The table below lists the density of states near the Fermi level and work function of 15 sheets that contain tellurium, calculated with LDA in GPAW. The underlying structures are those obtained from an earlier relaxation with r2SCAN+D3(BJ).

<table>
<tr><th>crystal</th><th>form</th><th>DOS within 0.2 eV of the Fermi level (states/eV per atom)</th><th>work function (eV)</th></tr>
<tr><td>In2Te3</td><td>2 layers</td><td>0.44</td><td>5.528</td></tr>
<tr><td>NbWTe4</td><td>single layer</td><td>0.73</td><td>5.254</td></tr>
<tr><td>ZrHfTe2Se2</td><td>2 layers</td><td>0.15</td><td>5.235</td></tr>
<tr><td>Zr2Te3Se</td><td>3 layers</td><td>0.22</td><td>5.200</td></tr>
<tr><td>Ti2PTe2</td><td>parallel, Te over Te</td><td>0.46</td><td>5.142</td></tr>
<tr><td>SnTeS</td><td>2 layers</td><td>0.35</td><td>5.023</td></tr>
<tr><td>Hf2Te3S</td><td>single layer</td><td>0.21</td><td>4.980</td></tr>
<tr><td>TaPtTe5</td><td>2 layers</td><td>0.27</td><td>4.922</td></tr>
<tr><td>HfTaTe2S2</td><td>single layer</td><td>0.54</td><td>4.865</td></tr>
<tr><td>MoTe2</td><td>2 layers</td><td>0.27</td><td>4.799</td></tr>
<tr><td>CuTe</td><td>4 layers</td><td>0.39</td><td>4.797</td></tr>
<tr><td>HfTaTe4</td><td>2 layers</td><td>0.52</td><td>4.774</td></tr>
<tr><td>WMoTe4</td><td>2 layers</td><td>0.21</td><td>4.774</td></tr>
<tr><td>PtTe</td><td>3 layers</td><td>0.49</td><td>4.770</td></tr>
<tr><td>Ga2GePbTe2</td><td>single layer</td><td>0.04</td><td>4.390</td></tr>
</table>

Among the entries, NbWTe4 has the highest density of states near the Fermi level, at 0.73 states/eV per atom, and Ga2GePbTe2 has the lowest density of states near the Fermi level, at 0.04 states/eV per atom. Within this set, the work function shows no evident dependence on the density of states near the Fermi level.